# Crystals of three elements: minimum direct gaps

For this table we took 10 crystals of three elements and ran TM calculations in VASP to get their minimum direct gaps. We did not relax the structures in these runs. That had been done beforehand with HSE06+D3. The mean atomic mass was simply worked out from each formula and was not part of the calculated results.

```
crystal    structure  mean atomic mass (u)  minimum direct gap (eV)
Bi2Te2Se        R-3m                150.43                     0.37
Cu2GeCl6         R-3                 45.82                     0.77
Al2Cd2Se5      P-3m1                 74.85                     0.82
InGeTe3          R-3                114.05                     0.89
Ca2Al2Se5      P-3m1                 58.78                     1.11
AlIn2Se3          P1                 82.26                     1.28
Mg2Al2Se5      P-3m1                 55.27                     1.64
ZrCu2Cl6         R-3                 47.89                     1.69
CdH6C2        P2_1/c                 15.83                     3.82
CSO              R3m                 20.02                     5.18
```

Crystals whose minimum direct gap was larger usually had a mean atomic mass that was lower, with some exceptions. An exception we marked was AlIn2Se3. Its minimum direct gap of 1.28 eV was larger than the 0.77 eV of Cu2GeCl6, but its mean atomic mass of 82.26 u came out higher than the 45.82 u of Cu2GeCl6. Of all the crystals, CSO had the largest minimum direct gap, 5.18 eV, and Bi2Te2Se had the smallest minimum direct gap, 0.37 eV.